## The densities of crystals of three elements

Calculations with PBEsol in VASP gave the densities of 11 crystals of three elements. These values are collected in the table. Unlike the other columns, the mean atomic mass is fixed by the formula. It was not calculated.

```json
[
  {"crystal": "YNiC2", "structure": "Amm2", "density (g/cm³)": 6.04, "mean atomic mass (u)": 43},
  {"crystal": "AuPdPt", "structure": "P3m1", "density (g/cm³)": 17.88, "mean atomic mass (u)": 166},
  {"crystal": "BeAsI5", "structure": "P4/mmm", "density (g/cm³)": 6.02, "mean atomic mass (u)": 103},
  {"crystal": "Tl2SnCl6", "structure": "Fm-3m", "density (g/cm³)": 5.11, "mean atomic mass (u)": 82},
  {"crystal": "Cd2Sb3As", "structure": "C2", "density (g/cm³)": 7.26, "mean atomic mass (u)": 111},
  {"crystal": "AlGaO3", "structure": "R32", "density (g/cm³)": 5.26, "mean atomic mass (u)": 29},
  {"crystal": "H8C2O", "structure": "P1", "density (g/cm³)": 0.82, "mean atomic mass (u)": 4},
  {"crystal": "GaIn3N4", "structure": "Cm", "density (g/cm³)": 6.77, "mean atomic mass (u)": 59},
  {"crystal": "Be2PbO3", "structure": "P-3m1", "density (g/cm³)": 8.17, "mean atomic mass (u)": 46},
  {"crystal": "CaGeH6", "structure": "Fm-3m", "density (g/cm³)": 1.73, "mean atomic mass (u)": 15},
  {"crystal": "CaSnCl6", "structure": "R-3", "density (g/cm³)": 2.28, "mean atomic mass (u)": 46}
]
```

Crystals with a higher density mostly have a higher mean atomic mass as well. Be2PbO3 is an exception. Its density is higher than that of BeAsI5, 8.17 g/cm³ against 6.02 g/cm³. Yet its mean atomic mass is lower, 46 u against 103 u.

Density is mean atomic mass divided by volume per atom. BeAsI5 has the higher mean atomic mass. Its volume per atom is also larger, 28.31 Å³ against 9.26 Å³ for Be2PbO3. The volume difference is large enough to make BeAsI5 the less dense crystal. In density, AuPdPt leads the table with 17.88 g/cm³. H8C2O comes last with 0.82 g/cm³.